Listed here are the change in volume per atom, maximum atomic spin moment and maximum gap near the Fermi level of 6 point defects in crystals that contain nitrogen. All values were obtained from rev-vdW-DF2 calculations run in VASP.

```json
[
  {"crystal": "AlBN2", "crystal structure": "Cm", "defect": "C-doped, cell of 36 atoms", "change in volume (%)": 1.07, "max. spin moment of an atom (μB)": 0.321, "max. gap near the Fermi level (eV)": 0.3},
  {"crystal": "InB5N6", "crystal structure": "Cm", "defect": "16.7% C", "change in volume (%)": 3.78, "max. spin moment of an atom (μB)": 0.318, "max. gap near the Fermi level (eV)": 0.7},
  {"crystal": "BN", "crystal structure": "Fmm2", "defect": "C-doped, cell of 24 atoms", "change in volume (%)": 0.64, "max. spin moment of an atom (μB)": 0.273, "max. gap near the Fermi level (eV)": 2.1},
  {"crystal": "AlB3N4", "crystal structure": "Pm", "defect": "Ge-doped, cell of 32 atoms", "change in volume (%)": 3.00, "max. spin moment of an atom (μB)": 0.233, "max. gap near the Fermi level (eV)": 1.0},
  {"crystal": "H6C6Br3N", "crystal structure": "P2_1/m", "defect": "S-doped, cell of 32 atoms", "change in volume (%)": -1.44, "max. spin moment of an atom (μB)": 0.333, "max. gap near the Fermi level (eV)": 2.5},
  {"crystal": "ReNCl4", "crystal structure": "I4", "defect": "Mo-doped, cell of 24 atoms", "change in volume (%)": -0.61, "max. spin moment of an atom (μB)": 0.153, "max. gap near the Fermi level (eV)": 0.7}
]
```

The values of maximum gap near the Fermi level show no clear dependence on maximum atomic spin moment here.